## A look at the degree of spin polarisation near the Fermi level, density of states near the Fermi level and maximum atomic spin moment of crystals that contain cobalt

For this comparison I took 12 crystals that contain cobalt and calculated their degree of spin polarisation near the Fermi level, density of states near the Fermi level and maximum atomic spin moment with r2SCAN, using VASP 6.6.1. The geometries were relaxed beforehand, using PBE. I include the mean atomic mass for reference. It depends only on the formula.

<table>
<tr><th>crystal</th><th>structure</th><th>degree of spin polarisation (%)</th><th>mean atomic mass (u)</th><th>DOS within 0.2 eV of the Fermi level (states/eV per atom)</th><th>max. spin moment of an atom (μB)</th></tr>
<tr><td>FeCo</td><td>Cmmm</td><td>48.96</td><td>57</td><td>0.5</td><td>2.841</td></tr>
<tr><td>Ga2FeCo</td><td>Pmc2_1</td><td>42.53</td><td>64</td><td>0.5</td><td>2.651</td></tr>
<tr><td>FeCo2Ni</td><td>P4mm</td><td>61.36</td><td>58</td><td>0.7</td><td>2.897</td></tr>
<tr><td>AlCo3</td><td>P-6m2</td><td>48.85</td><td>51</td><td>0.7</td><td>1.959</td></tr>
<tr><td>InCo2Ni</td><td>I4/mmm</td><td>55.16</td><td>73</td><td>0.7</td><td>1.860</td></tr>
<tr><td>Zr2Co3Os</td><td>R-3m</td><td>5.60</td><td>92</td><td>0.8</td><td>1.479</td></tr>
<tr><td>FeCo2Pd</td><td>P4mm</td><td>65.72</td><td>70</td><td>0.8</td><td>3.076</td></tr>
<tr><td>Co2IN</td><td>P3m1</td><td>48.09</td><td>65</td><td>0.9</td><td>2.292</td></tr>
<tr><td>Zr2FeCo3</td><td>R-3m</td><td>16.46</td><td>69</td><td>0.9</td><td>2.545</td></tr>
<tr><td>TaCo4W</td><td>F-43m</td><td>2.08</td><td>100</td><td>0.9</td><td>1.629</td></tr>
<tr><td>Co2Mo</td><td>cubic Laves</td><td>25.34</td><td>71</td><td>1.0</td><td>1.832</td></tr>
<tr><td>CoNi2Ru</td><td>Cc</td><td>40.75</td><td>69</td><td>1.1</td><td>1.980</td></tr>
</table>

The maximum atomic spin moments range from 1.479 μB for Zr2Co3Os up to 3.076 μB for FeCo2Pd. The degree of spin polarisation near the Fermi level and the maximum atomic spin moment largely move in step: the higher the one, the larger the other, as a rule. The rule does not hold for InCo2Ni compared with Ga2FeCo. Its degree of spin polarisation near the Fermi level is higher (55.16 % versus 42.53 %), but its maximum atomic spin moment is smaller (1.860 μB versus 2.651 μB). For FeCo and AlCo3, the degrees of spin polarisation near the Fermi level of 48.96 % and 48.85 % are practically the same, while the maximum atomic spin moments of 2.841 μB and 1.959 μB differ clearly. On average, the maximum atomic spin moment is 2.802 μB for the 5 crystals that contain iron and 1.862 μB for the rest.